### A table of band gaps for crystals of space group Pmn2_1

The 9 crystals of space group Pmn2_1 in the table were treated with WC in ABINIT 10.8.3, and their band gaps are given as calculated. Structural relaxation preceded these calculations and used PBEsol. The column of mean atomic mass is fixed by the composition and does not depend on the calculations.

```
crystal,mean atomic mass (u),band gap (eV)
ScHO2,19,4.46
PtIrSi2,111,0.00
InHO2,37,1.98
WSiC2,59,0.00
NbTeO,79,0.00
Mg2TeS,52,1.71
GaHO2,26,3.42
AlHO2,15,6.08
Mg2TeSe,64,1.88
```

The crystals AlHO2 6.08 eV, GaHO2 3.42 eV, InHO2 1.98 eV differ only in one element, taken from successive rows of the same group, and their band gap decreases throughout. The mean atomic mass broadly decreases as the band gap increases across the table. One departure from this trend concerns Mg2TeSe and WSiC2. Although the band gap of Mg2TeSe is larger (1.88 eV versus 0.00 eV), its mean atomic mass is higher (64 u versus 59 u). Crystals that contain hydrogen, 4 in number, average 3.98 eV in band gap, while the remainder average 0.72 eV.